Comparison of magnesium-doped crystals by distance to the site's neighbours and change in volume per atom

Below are 12 magnesium-doped crystals with their distance to the site's neighbours and change in volume per atom, each calculated in the unnamed plane-wave code using r2SCAN.

\begin{tabular}{lrrrr}
\hline
crystal & crystal structure & defect & mean distance to neighbours (Å) & change in volume (\%) \\
\hline
SiO2 & rutile & Mg-doped, cell of 48 atoms & 1.9381 & 2.0 \\
ZnCdO2 & P-4m2 & Mg-doped, cell of 32 atoms & 1.9792 & 0.0 \\
GaP & wurtzite & Mg-doped, cell of 36 atoms & 2.4717 & 0.9 \\
Zn3Cd2Se4S & R3m & Mg-doped, cell of 40 atoms & 2.4831 & -0.5 \\
Mn2Al & I4/mmm & Mg-doped, cell of 27 atoms & 2.5082 & 2.6 \\
SiGe & R-3m & Mg-doped, cell of 28 atoms & 2.5501 & 1.4 \\
Si9Ge & R3m & Mg-doped, cell of 40 atoms & 2.5744 & 1.3 \\
InAs & wurtzite & Mg-doped, cell of 48 atoms & 2.6011 & -0.3 \\
Si3Sn & R3m & Mg-doped, cell of 32 atoms & 2.6225 & 1.6 \\
BaSi2 & Pnma & Mg-doped, cell of 24 atoms & 2.6826 & 0.5 \\
MnPt7 & Fm-3m & Mg-doped, cell of 32 atoms & 2.7846 & 0.1 \\
TiAl & C2/m & Mg-doped, cell of 36 atoms & 2.8797 & 0.7 \\
\hline
\end{tabular}

Of all entries, Mg-doped Zn3Cd2Se4S shows the smallest change in volume per atom, -0.5 %, and Mg-doped Mn2Al the largest change in volume per atom, 2.6 %. The table shows no consistent connection between distance to the site's neighbours and change in volume per atom. The change in volume per atom of Mg-doped InAs, -0.3 %, differs clearly from that of Mg-doped Si3Sn, 1.6 %, although their distances to the site's neighbours are close (2.6011 Å and 2.6225 Å). The mean change in volume per atom is 1.4 % for the 5 crystals that contain silicon and 0.5 % for all others.